### The minimum direct gaps of crystals that contain indium

Here we summarize HSE06@PBE calculations in GPAW 26.7.0 of the minimum direct gaps for 8 crystals that contain indium. The structures used here come from an earlier relaxation with PBE. Only the mean atomic mass is not a calculated result. It is obtained from the chemical formula.

```
crystal,structure,minimum direct gap (eV),mean atomic mass (u)
AlInSi2O7,C2/m,4.8,28
Sr2InAgO4,P4/mmm,3.2,58
YInB2N4,Cm,1.9,35
AlGaIn2N4,Fmm2,1.7,48
AlGaIn2N4,I-42m,1.7,48
Ga5InAsP5,P3m1,1.5,58
GaInS3,R-3,1.3,56
AlIn2SbP2,I-4m2,0.9,73
```

Crystals with a larger minimum direct gap mostly have a lower mean atomic mass, though the trend is not strict. Compare Sr2InAgO4 and AlGaIn2N4 (Fmm2). The minimum direct gap is larger for Sr2InAgO4 (3.2 eV against 1.7 eV), but the mean atomic mass of Sr2InAgO4 is higher (58 u against 48 u), contrary to the trend. Averaged over the 4 crystals that contain gallium, the minimum direct gap is 1.6 eV. For the rest of the table it is 2.7 eV.